### Density, volume per atom, density of states near the Fermi level and formation energy in a set of crystals that contain tantalum

We calculated the density, volume per atom, density of states near the Fermi level and formation energy of 8 crystals that contain tantalum with PBE in VASP 6.6.1, and the table collects the results.

```
crystal,density (g/cm³),volume per atom (Å³),DOS within 0.2 eV of the Fermi level (states/eV per atom),formation energy (eV/atom)
TaRu2Sn (Heusler),12.8,16.302,1.20,-0.23
TiTa3C4 (Pm-3m),12.1,10.992,0.30,-0.76
Ta2V3Mo3 (Pmm2),10.7,15.537,1.05,-0.06
TiTaMo2 (P4/mmm),10.7,16.394,1.27,-0.10
ZrTaNb2N4 (R3m),9.6,11.094,0.43,-1.16
TiTaSi2 (Cmmm),7.7,15.346,0.54,-0.37
TaMnSi4 (C2/m),7.3,13.271,0.33,-0.33
ZrTi2Ta2Si5 (R3m),6.6,17.339,0.57,-0.34
```

The formation energy and the density of states near the Fermi level tend to rise together: a higher formation energy usually means a higher density of states near the Fermi level. For TaMnSi4 and TiTaSi2, the formation energy is −0.33 eV/atom and −0.37 eV/atom, and the density of states near the Fermi level is 0.33 states/eV per atom and 0.54 states/eV per atom. Here the crystal with the higher formation energy has the lower density of states near the Fermi level, against the tendency. Among these crystals, ZrTaNb2N4 has the lowest formation energy, −1.16 eV/atom, while that of Ta2V3Mo3 is highest, −0.06 eV/atom.